This table gives change in volume per atom and distance to the site's neighbours for 8 point defects in crystals that contain antimony. The values are not measured. They were calculated with MACE-MPA-0, using MACE 0.3.16.

| crystal | crystal structure | defect | change in volume (%) | mean distance to neighbours (Å) |
|---|---|---|---|---|
| Ga4SbAsP2 | R3m | Si-doped, cell of 32 atoms | -0.50 | 2.3773 |
| Al5Sb4As | R3m | Si-doped, cell of 40 atoms | -1.16 | 2.4628 |
| GaInSbP | Pmm2 | 25% Hf | -0.79 | 2.6647 |
| ZrCoSb | half-Heusler | Pb-doped, cell of 24 atoms | 0.90 | 2.6990 |
| In5Sb4As | R3m | 8.33% Te | 0.61 | 2.9535 |
| AlIn3Sb3As | Pmmm | 5.56% Cd | -0.13 | 3.0693 |
| InSb | I-4m2 | 12.5% Sn, −0.8% biaxial strain in the (001) plane | 0.20 | 3.1017 |
| NaCdSb | Pnma | 12.5% Te | 1.09 | 3.2657 |

As a rule of thumb for this table, the larger the change in volume per atom, the larger the distance to the site's neighbours. Not every pair of crystals follows it. Pb-doped ZrCoSb and AlIn3Sb3As with 5.56% Cd do not follow this tendency. Pb-doped ZrCoSb has the larger change in volume per atom (0.90 % against -0.13 %), but its distance to the site's neighbours is smaller (2.6990 Å against 3.0693 Å).